**Calculated defect formation energy and outward shift of the neighbours of point defects in crystals that contain arsenic**

For 11 point defects in crystals that contain arsenic we calculated the defect formation energy and outward shift of the neighbours with PBEsol in VASP 6.6.1, and the results are in the table below.

| crystal | crystal structure | defect | defect formation energy (eV) | mean outward shift of neighbours (Å) |
|---|---|---|---|---|
| GaIn2As2P | P3m1 | As-on-P antisite, cell of 24 atoms | -0.08 | 0.1 |
| Ga2AsP | R3m | As-on-P antisite, cell of 28 atoms | 0.15 | 0.1 |
| AlIn2Sb2As | P3m1 | In-on-Al antisite, cell of 24 atoms | 0.21 | 0.1 |
| AlBSbAs | Pmm2 | As vacancy, cell of 31 atoms | 0.63 | -0.6 |
| LiMnAs | P4/nmm | As-on-Mn antisite, cell of 24 atoms | 1.66 | 0.2 |
| GaIn5As2P4 | Cm | P vacancy (site 2 of 4), cell of 23 atoms | 2.14 | -0.2 |
| Al4In2As3P3 | Cm | P-on-Al antisite (site 3 of 4), cell of 36 atoms | 2.65 | 0.0 |
| Al3GaAs2N2 | R3m | As-on-Al antisite (site 3 of 3), cell of 32 atoms | 2.69 | 0.3 |
| Na2Mn2SbAs | P4mm | Sb vacancy, cell of 23 atoms | 2.79 | -0.2 |
| WMoAsP3 | Cm | As-on-Mo antisite, cell of 36 atoms | 3.67 | 0.1 |
| Al5As3P2 | Imm2 | Al-on-As antisite (site 2 of 2), cell of 30 atoms | 3.87 | 0.1 |

The highest defect formation energy in the table belongs to the Al-on-As antisite in Al5As3P2 (3.87 eV), the lowest defect formation energy to the As-on-P antisite in GaIn2As2P (-0.08 eV). There is no clear pattern linking the outward shift of the neighbours to the defect formation energy in this table. For the defect energies, atoms are exchanged with the pure elements, and the defects carry no charge.